### Calculated minimum direct gap, mean nearest-neighbour distance and maximum zone-centre phonon frequency without LO shift of crystals of space group P-4m2

The table below lists minimum direct gap, mean nearest-neighbour distance and maximum zone-centre phonon frequency without LO shift for 7 crystals of space group P-4m2, all calculated with PBE in the unnamed code.

```
crystal     minimum direct gap (eV)  mean nearest-neighbour distance (Å)  max. phonon at Γ, no LO shift (cm⁻¹)
LuTaO4                          2.8                               2.0786                                 637.6
MgZn2CdTe4                      1.1                               2.7290                                 272.3
Zr3HfS8                         0.9                               2.5502                                 364.2
Si3Sn                           0.5                               2.4546                                 441.6
Ga2PN                           0.4                               2.1269                                 477.2
Si3Ge4Sn                        0.3                               2.4667                                 380.8
YNbS2O2                         0.2                               2.3348                                 433.4
```

The mean nearest-neighbour distance gives little guide to the minimum direct gap here. LuTaO4 shows the largest minimum direct gap in the table (2.8 eV), while YNbS2O2 shows the smallest (0.2 eV).